Calculated Fermi velocity and density of states near the Fermi level for 10 crystals with the Heusler structure that contain nickel are tabulated here. Method: LDA, program: FLEUR MaX-R8.1. These calculations use structures previously relaxed with PBEsol. Mean atomic mass comes from the formula alone, not from the calculations.

```
crystal  mean atomic mass (u)  mean Fermi velocity (×10⁵ m/s)  DOS within 0.2 eV of the Fermi level (states/eV per atom)
TiGaNi2                  58.7                             2.8                                                        0.8
Ni2AgGe                  74.5                             5.7                                                        0.6
Ni2AgSi                  63.3                             6.2                                                        0.5
InNi2Ag                  85.0                             5.5                                                        0.6
LiGa2Ni                  51.3                             9.5                                                        0.2
TiNi2Sn                  71.0                             3.1                                                        0.7
NbAlNi2                  59.3                             3.2                                                        0.6
Ni2AgSn                  86.0                             6.3                                                        0.5
ZrAlNi2                  58.9                             3.5                                                        0.8
AlGaNi2                  53.5                             7.3                                                        0.4
```

- Of all entries, LiGa2Ni has the highest Fermi velocity at 9.5 ×10⁵ m/s, while TiGaNi2 has the lowest at 2.8 ×10⁵ m/s.
- As a rule, though not without exceptions, a crystal with a higher Fermi velocity has a lower density of states near the Fermi level.
- ZrAlNi2 and TiNi2Sn run against this: ZrAlNi2 has the higher Fermi velocity (3.5 ×10⁵ m/s against 3.1 ×10⁵ m/s), yet its density of states near the Fermi level is higher, 0.8 states/eV per atom against 0.7 states/eV per atom.
- Along Ni2AgSi 6.2 ×10⁵ m/s, Ni2AgGe 5.7 ×10⁵ m/s, Ni2AgSn 6.3 ×10⁵ m/s, one element moves down its group, but the Fermi velocity neither rises nor falls all the way.